**A computational survey of gap between filled and empty levels, substitution energy, change in volume per atom and maximum atomic spin moment in selenium-doped crystals**

I calculated the gap between filled and empty levels, substitution energy, change in volume per atom and maximum atomic spin moment of 8 selenium-doped crystals with PBE in GPAW 26.7.0 and list the results in the table below.

```
crystal,crystal structure,defect,gap between filled and empty levels (eV),substitution energy (eV),change in volume (%),max. spin moment of an atom (μB)
K2PtCl4,P4/mmm,"Se-doped, cell of 28 atoms",0.23,2.0,1.44,0.27
Na4AgCl5,Immm,"Se-doped, cell of 30 atoms",0.16,2.3,1.36,0.19
RbI,CsCl type,"Se-doped, cell of 32 atoms",0.00,2.5,-1.01,0.32
LiBr,I4/mmm,"Se-doped, +2% biaxial strain in the (001) plane, cell of 32 atoms",0.27,2.7,0.72,0.32
Li3BrCl2,P3m1,"Se-doped, cell of 48 atoms",0.00,2.9,-0.05,0.34
Rb3BrCl2,P-6m2,"Se-doped, cell of 24 atoms",0.00,2.9,0.19,0.35
NaBr,rock salt,"Se-doped, cell of 32 atoms",0.00,3.0,0.28,0.33
KBr,R-3m,"Se-doped, −2.4% biaxial strain in the (111) plane, cell of 32 atoms",0.00,3.0,0.56,0.35
```

The mean maximum atomic spin moment is 0.34 μB for the 5 crystals that contain bromine and 0.26 μB for those that do not. In general, the maximum atomic spin moment is larger where the substitution energy is higher, although the trend is not strict. Compare Se-doped NaBr and Se-doped Rb3BrCl2. The substitution energy of Se-doped NaBr is higher (3.0 eV against 2.9 eV), but its maximum atomic spin moment is smaller (0.33 μB against 0.35 μB), contrary to the tendency.

The defects are treated as neutral, and each energy assumes that atoms are exchanged with the pure elements.